To get a feel for how such data can be read, we start from a table of 10 crystals of space group Pmm2 that contain copper. Their volume per atom, formation energy and density were calculated with PET-OMAD-S in UPET. The values of mean atomic mass are not outcomes of the calculations but follow from the formula of each crystal.

```
crystal      volume per atom (Å³)  mean atomic mass (u)  formation energy (eV/atom)  density (g/cm³)
CuIrMo2                      14.0                 111.9                       -0.05           13.278
Cu2AgPt                      13.7                 107.5                        0.00           13.054
CuAg5Sn2                     17.4                 105.0                       -0.01           10.018
TiTaCu6                      12.7                  76.3                       -0.03           10.005
Cu3Ag3SnSb                   16.4                  94.3                        0.07            9.562
ZnCd3Cu4Ag4                  16.0                  90.7                        0.08            9.383
Cu6SnSb                      14.0                  77.7                        0.02            9.206
GaCu6Ge                      12.1                  65.5                       -0.08            8.986
Zn3CdCu4Ag4                  15.4                  82.9                        0.13            8.912
TiNbAl4CuRu                  14.8                  51.7                       -0.31            5.789
```

The density and the mean atomic mass generally go up together here: where the density is higher, the mean atomic mass is usually higher too. Not every pair follows the trend, however. TiTaCu6 has a higher density than ZnCd3Cu4Ag4, with 10.005 g/cm³ compared with 9.383 g/cm³, but its mean atomic mass of 76.3 u is lower than the 90.7 u of ZnCd3Cu4Ag4. It may seem surprising that ZnCd3Cu4Ag4 is less dense than TiTaCu6 when its atoms are heavier. The reason is that its volume per atom, 16.0 Å³, is larger than that of TiTaCu6, 12.7 Å³. Because density is the mean atomic mass divided by this volume, the larger volume lowers the density. If we sort the table by density, CuIrMo2 comes out on top with 13.278 g/cm³, and TiNbAl4CuRu sits at the bottom with 5.789 g/cm³.